### Crystals that contain indium: band gaps

This entry holds the band gaps of 13 crystals that contain indium, as calculated with PBE+D4 in CP2K. The crystal structures had been relaxed with PBEsol before these calculations. The mean atomic mass is fixed by the formula and is not an output of the calculations.

\begin{tabular}{lrrr}
\hline
crystal & structure & band gap (eV) & mean atomic mass (u) \\
\hline
GaIn5Sb3As3 & Pm & 0.00 & 103 \\
In2AsN & P3m1 & 0.00 & 80 \\
In5Te3S2 & I4/mmm & 0.00 & 102 \\
Al2In3As4N & R3m & 0.00 & 71 \\
In2SbAs & R3m & 0.00 & 107 \\
Ga2InSb2As & P3m1 & 0.00 & 95 \\
AlIn5N6 & Cm & 0.22 & 57 \\
In2BP3 & Imm2 & 0.25 & 56 \\
In3AsP2 & I-4m2 & 0.32 & 80 \\
AlGa2In3P6 & P31m & 1.01 & 58 \\
AlGaIn4P6 & P1 & 1.05 & 62 \\
Al3InAs3P & Pm & 1.14 & 56 \\
Al2InAs2P & Cm & 1.36 & 58 \\
\hline
\end{tabular}

The mean atomic mass hardly separates AlIn5N6 (57 u) from Al2InAs2P (58 u), while the band gap does: 0.22 eV compared with 1.36 eV. In most pairs of crystals, the one with the higher mean atomic mass has the smaller band gap. AlGaIn4P6 and AlIn5N6 go against this tendency. AlGaIn4P6 has the higher mean atomic mass (62 u against 57 u), yet its band gap is larger (1.05 eV against 0.22 eV). Al2InAs2P likewise does not follow the pattern when set beside In2BP3. With 58 u against 56 u, its mean atomic mass is higher, while its band gap is larger: 1.36 eV for Al2InAs2P and 0.25 eV for In2BP3. For the 6 entries that contain phosphorus, the mean band gap is 0.85 eV. The remaining entries give 0.03 eV.